# The lattice parameter b and volume per atom of crystals of space group P2/m that contain germanium from calculations

In this section we compare 18 crystals of space group P2/m that contain germanium. With SevenNet-0 in SevenNet 0.13.0, we calculate their lattice parameter b and volume per atom, which the table lists. The formula of each crystal fixes its mean atomic mass, so this column is not a result of the calculations.

```
crystal     mean atomic mass (u)  b (Å)  volume per atom (Å³)
BaLuAl4Ge4                 71.07  4.310                  23.0
SrLuAl4Ge4                 66.10  4.279                  22.0
CaLuAl4Ge4                 61.35  4.248                  21.1
Ge6SeS5                    56.25  3.849                  21.0
ZrHf2GeO8                  54.07  3.182                  12.1
Hf2TiGeO8                  50.46  3.094                  11.5
Hf2SiGeO8                  48.81  3.025                  10.7
WGe2SnO8                   47.98  3.067                  11.1
HfGe2SnO8                  47.54  3.076                  11.2
HfGe3O8                    43.70  2.996                  10.5
ZrGe2SnO8                  40.27  3.085                  11.3
Si3Ge                      39.22  3.905                  21.1
Ge3SnO8                    38.72  3.000                  10.4
ZrGe3O8                    36.43  3.001                  10.6
Si5Ge                      35.51  3.890                  20.9
SiGe2SnO8                  35.00  2.946                  10.0
TiGe3O8                    32.81  2.915                  10.0
Li2CoGeO4                  26.18  2.927                   9.2
```

BaLuAl4Ge4 has the largest lattice parameter b in the table (4.310 Å), and TiGe3O8 has the smallest lattice parameter b (2.915 Å). The volume per atom and the lattice parameter b mostly rise together: a larger volume per atom usually comes with a larger lattice parameter b.

Ge6SeS5 does not follow this trend. Its volume per atom is larger than that of Si5Ge (21.0 Å³ against 20.9 Å³), but its lattice parameter b is smaller (3.849 Å against 3.890 Å). The lattice parameter b climbs steadily through the series CaLuAl4Ge4 4.248 Å, SrLuAl4Ge4 4.279 Å, BaLuAl4Ge4 4.310 Å, in which one element moves down its group.